**Table of minimum direct gaps for crystals of space group R-3m that contain oxygen**

The table below lists the minimum direct gaps of 13 crystals of space group R-3m that contain oxygen, as calculated with PBEsol in FLEUR. All structures were first relaxed with PBE, and the calculations were then performed on them. The mean atomic mass is included for reference. It is derived from the formula, not from the calculations. It should be kept in mind that such calculations do not establish whether every one of these crystals can be made. Some are known only on paper.

```
crystal,mean atomic mass (u),minimum direct gap (eV)
RbBiO2,81.61,1.559
AlAgO2,41.71,2.871
Li2NbCo3O8,29.40,0.722
Mg3ZnO4,25.29,3.073
KLi6BiO6,27.55,1.476
LiInO2,38.44,2.304
Li2VCo3O8,26.40,0.220
AlCuO2,30.63,2.538
LuTlO2,102.84,1.404
Li2Co3SbO8,31.46,0.676
RbLi6BiO6,30.86,1.452
NaLuO2,57.49,3.457
NaCoO2,28.48,0.861
```

Sorting the crystals by minimum direct gap gives no recognizable order in the mean atomic mass. Of the crystals in the table, 4 contain cobalt. Their mean minimum direct gap is 0.620 eV, and that of the others 2.237 eV.